## Crystals of space group C2/m: calculated band gaps

The table below lists the band gaps of 14 crystals of space group C2/m, which I calculated with LDA in Quantum ESPRESSO 7.5. The crystal structures were relaxed beforehand with PBEsol. Mean atomic mass is fixed by the formula, so it is not a result of these calculations. Measured band gaps are usually larger than those calculated with LDA. Calculations of this kind cannot tell me whether every crystal here can be made, and some are known only on paper.

| crystal | mean atomic mass (u) | band gap (eV) |
|---|---|---|
| ZrHf2CN2 | 81.37 | 0.000 |
| Zn13Fe | 64.70 | 0.000 |
| GeSnTe2 | 111.63 | 0.000 |
| Sc2InN3 | 41.13 | 0.920 |
| Al3Rh2Ir | 79.83 | 0.000 |
| Y2ScInN4 | 49.20 | 0.868 |
| TaInN2O | 67.96 | 0.574 |
| Ti5TaC6 | 41.03 | 0.000 |
| TiO2 | 26.62 | 2.750 |
| ScInSi2O7 | 29.81 | 3.496 |
| Y2ScAlN4 | 38.22 | 0.192 |
| W4Mo3 | 146.17 | 0.000 |
| Y2ScGaN4 | 43.56 | 0.478 |
| Si3GeO8 | 23.74 | 3.846 |

Crystals with a larger band gap tend to have a lower mean atomic mass, though not in every case. One exception is TaInN2O: its band gap is larger than that of Ti5TaC6 (0.574 eV against 0.000 eV), yet its mean atomic mass is higher (67.96 u against 41.03 u).

Averaged over the 4 crystals that contain oxygen, the band gap is 2.667 eV, against 0.246 eV for the rest. Along the series Y2ScAlN4 0.192 eV, Y2ScGaN4 0.478 eV, Y2ScInN4 0.868 eV, only one element changes, moving down its group, and the band gap rises at every step.